**Results for crystals of space group I-4: band gap and effective electron mass**

Calculated band gap and effective electron mass for 9 crystals of space group I-4 are given in the table. The calculations used HLE17 as implemented in VASP. Before these calculations, the structures were relaxed with a different method, r2SCAN.

| crystal | band gap (eV) | electron mass (mₑ) |
|---|---|---|
| YScNb2O8 | 3.56 | 4.8 |
| GeSnS4 | 2.56 | 0.7 |
| Li2GaInS4 | 3.35 | 0.6 |
| K2GaInS4 | 2.89 | 0.6 |
| Na2GaInS4 | 3.05 | 0.4 |
| AlGaAg2S4 | 2.59 | 0.3 |
| Ga2CuAuS4 | 1.25 | 0.2 |
| In2CuAuS4 | 0.59 | 0.1 |
| GaInAu2S4 | 0.55 | 0.1 |

Going down the group in the series Li2GaInS4 0.6 mₑ, Na2GaInS4 0.4 mₑ, K2GaInS4 0.6 mₑ, the effective electron mass does not change in one direction. As a rule, though not without exceptions, a larger band gap goes together with a larger effective electron mass in this table.

One departure from the trend: Na2GaInS4 has a larger band gap than GeSnS4 (3.05 eV versus 2.56 eV), while its effective electron mass is smaller (0.4 mₑ versus 0.7 mₑ). For the 6 crystals that contain gallium, the effective electron mass averages 0.4 mₑ. The remaining crystals average 1.9 mₑ.

These results say nothing about whether all the crystals can be made, and a number of them are purely hypothetical.